With PW91 in VASP, the density, elastic constant C12 and elastic constant C11 were calculated for 8 crystals of space group Fm-3m. The results are listed in the table.

| crystal | density (g/cm³) | C12 (GPa) | C11 (GPa) |
|---|---|---|---|
| Li3Y | 1.96 | 23.90 | 15.7 |
| Li3Cd | 3.01 | 21.89 | 26.0 |
| Li3Zn | 2.17 | 22.86 | 27.1 |
| Li3Ag | 3.16 | 25.47 | 28.1 |
| Li3Au | 5.76 | 33.45 | 36.6 |
| YCd3 | 7.62 | 52.10 | 73.4 |
| SrSn2PbO6 | 7.49 | 86.13 | 279.8 |
| SrCaSn2O6 | 5.60 | 78.96 | 292.2 |

Of all entries, the density of YCd3 is highest (7.62 g/cm³). That of Li3Y is lowest (1.96 g/cm³). The elastic constant C11 and the density tend to rise together. A higher elastic constant C11 is mostly found with a higher density. SrCaSn2O6 is an exception. Its elastic constant C11 is higher than that of YCd3 (292.2 GPa against 73.4 GPa). Yet its density, 5.60 g/cm³, is lower than that of YCd3, 7.62 g/cm³. If only the 5 crystals that contain lithium are taken, the mean density is 3.21 g/cm³. For the others, the mean is 6.90 g/cm³.